# Computed volume per atom, density and shear modulus for crystals of space group P-62m that contain nitrogen

This memo covers 6 crystals of space group P-62m that contain nitrogen. Their volume per atom, density and shear modulus come from PBE calculations run in the unnamed plane-wave code and are given in the table that follows.

| crystal | volume per atom (Å³) | density (g/cm³) | shear modulus (GPa) |
|---|---|---|---|
| TaNb5N6 | 10.94 | 9.225 | 218.87 |
| ZrTa2N3 | 11.92 | 11.501 | 163.88 |
| Zr2HfTa3N6 | 11.30 | 12.095 | 166.62 |
| ZrHf5N6 | 11.84 | 12.478 | 158.13 |
| ZrHf2Ta3N6 | 11.26 | 13.217 | 170.41 |
| Ta2WN3 | 11.36 | 14.315 | 136.40 |

Of the crystals listed, ZrTa2N3 has the largest volume per atom (11.92 Å³) and TaNb5N6 has the smallest volume per atom (10.94 Å³). In most rows, a higher shear modulus is paired with a smaller volume per atom. Treat this as a tendency, not a rule. When ZrTa2N3 and Ta2WN3 are compared, the tendency is reversed: ZrTa2N3 has the higher shear modulus, 163.88 GPa against 136.40 GPa, yet its volume per atom is larger, 11.92 Å³ against 11.36 Å³.